Below are the volume per atom, maximum zone-centre phonon frequency without LO shift, density and minimum optical phonon frequency of 9 crystals of space group I4mm, all computed with r2SCAN using the unnamed plane-wave code.

| crystal | volume per atom (Å³) | max. phonon at Γ, no LO shift (cm⁻¹) | density (g/cm³) | min. optical phonon at Γ (cm⁻¹) |
|---|---|---|---|---|
| LiLaSi3 | 18.79 | 474 | 4.1 | −96.8 |
| SrPb3O4 | 20.48 | 484 | 7.8 | 58.0 |
| BaPb3O4 | 21.38 | 466 | 8.0 | 59.6 |
| SnPb3O4 | 20.31 | 503 | 8.2 | 66.5 |
| SrAuGe3 | 21.68 | 220 | 7.7 | 72.8 |
| KNa2AgO2 | 18.16 | 535 | 3.4 | 88.1 |
| LaIrSi3 | 18.14 | 379 | 7.6 | 115.5 |
| TiNbMo | 16.71 | 238 | 7.8 | 127.9 |
| WSiGe | 14.22 | 374 | 11.1 | 184.9 |

Of all entries, WSiGe has the highest minimum optical phonon frequency (184.9 cm⁻¹) and LiLaSi3 the lowest minimum optical phonon frequency (−96.8 cm⁻¹). On the whole, the minimum optical phonon frequency is lower where the volume per atom is larger. SrAuGe3 goes against this: its volume per atom is larger than that of LiLaSi3 (21.68 Å³ against 18.79 Å³), yet its minimum optical phonon frequency is higher (72.8 cm⁻¹ against −96.8 cm⁻¹). In this table a negative frequency denotes an imaginary mode. Its presence means the structure is unstable as given.